For 11 crystals that contain selenium we have calculated the minimum direct gaps with PW91, using Quantum ESPRESSO, and the results are collected in the following table. The starting point for these calculations was a set of structures already relaxed with PBE. The column for the mean atomic mass requires no calculation, as it is given by the formula of each crystal.

| crystal | minimum direct gap (eV) | mean atomic mass (u) |
|---|---|---|
| Mg5TeSe2S2 (I-4m2) | 2.022 | 47.1 |
| Mg3TeSeS (P3m1) | 1.416 | 51.9 |
| Mg4CdSe5 (I-4m2) | 1.913 | 60.4 |
| AlAgSeS (Cc) | 1.417 | 61.5 |
| Zn3TeSeS (P3m1) | 0.307 | 72.5 |
| Cd5TeSe2S2 (I-4m2) | 0.364 | 91.2 |
| NaBiTeSe (R3m) | 1.314 | 109.6 |
| HfSe2 (P4_2/nmc) | 0.254 | 112.1 |
| Te5Se (C2) | 0.302 | 119.5 |
| ZnPbTeSe (P3m1) | 0.927 | 119.8 |
| CdPb4Se5 (I-4m2) | 0.811 | 133.6 |

The table suggests that the minimum direct gap generally runs against the mean atomic mass: crystals whose mean atomic mass is higher mostly have a minimum direct gap that is smaller. Looking closely, ZnPbTeSe and Zn3TeSeS do not fit the pattern. The mean atomic mass is 119.8 u for ZnPbTeSe and 72.5 u for Zn3TeSeS, while the minimum direct gap is 0.927 eV for ZnPbTeSe and 0.307 eV for Zn3TeSeS, so the minimum direct gap of ZnPbTeSe is larger. If we separate out the 3 crystals that contain magnesium, their mean minimum direct gap comes to 1.784 eV, compared with 0.712 eV for the others.